Computed band gaps for a set of crystals that contain arsenic

The table below lists the band gaps of 13 crystals that contain arsenic, calculated with rMS-RPBEl in VASP 6.6.1. Prior to these calculations, all structures were relaxed with r2SCAN. The mean atomic mass is determined by the formula of each crystal and is therefore independent of the calculations.

```
crystal	mean atomic mass (u)	band gap (eV)
Al6AsN5 (P31m)	25.57	3.207
Al3As2N (Cmc2_1)	40.80	1.826
Al6As5N (P31m)	45.88	1.174
AlAs (wurtzite)	50.95	2.021
Al6Sb3As2P (Cm)	59.00	0.978
AlGa4As4N (R3m)	61.96	0.000
AlGa4As5 (R3m)	68.05	0.881
Ga4InAs4N (R3m)	70.74	0.000
ZnSnAsP (I2_12_12_1)	72.50	0.550
Y2Sc4As3Te3 (P-1)	80.43	0.000
YScAsTe (Cm)	84.10	0.000
Y2AsTe (R-3m)	95.08	0.000
PtSbAs (P2_13)	130.59	0.000
```

On the whole, a larger band gap is accompanied by a lower mean atomic mass. One departure from the trend concerns ZnSnAsP and AlGa4As4N. With 0.550 eV against 0.000 eV, ZnSnAsP has the larger band gap, but its mean atomic mass (72.50 u) is higher than that of AlGa4As4N (61.96 u). Crystals that contain aluminium, 7 in number, show a mean band gap of 1.441 eV, while the others show 0.092 eV.

These calculations do not indicate whether each crystal can be produced. Some of the crystals considered exist only on paper.